# The volume per atom and refractive index of crystals that contain barium

The table lists 11 crystals that contain barium with their volume per atom and refractive index. All values were calculated with PBEsol in VASP 6.6.1.

<table>
<tr><th>crystal</th><th>volume per atom (Å³)</th><th>long-wavelength refractive index</th></tr>
<tr><td>Ba3PbTe4 (Pm-3m)</td><td>40.0</td><td>3.025</td></tr>
<tr><td>Ba4TeSe3 (Pm-3m)</td><td>36.9</td><td>2.391</td></tr>
<tr><td>Ba2SrO3 (Cmcm)</td><td>18.8</td><td>2.120</td></tr>
<tr><td>Ba2PbO4 (I4/mmm)</td><td>17.7</td><td>2.267</td></tr>
<tr><td>Ba2SeSO6 (Pm)</td><td>16.5</td><td>1.840</td></tr>
<tr><td>Ba2SrTeO6 (R-3)</td><td>15.7</td><td>1.991</td></tr>
<tr><td>Ba2SrWO6 (R-3)</td><td>15.6</td><td>2.124</td></tr>
<tr><td>Ba3SrNb2O9 (P-3m1)</td><td>15.5</td><td>2.140</td></tr>
<tr><td>BaSrNbBiO6 (I-4)</td><td>15.0</td><td>2.449</td></tr>
<tr><td>BaSrZrSnO6 (Pmmm)</td><td>14.1</td><td>2.128</td></tr>
<tr><td>BaSrTi2O6 (Fm-3m)</td><td>12.3</td><td>2.565</td></tr>
</table>

At the top of the range in refractive index is Ba3PbTe4, with 3.025. At the bottom is Ba2SeSO6, with 1.840. Across these crystals, the volume per atom says little about the refractive index.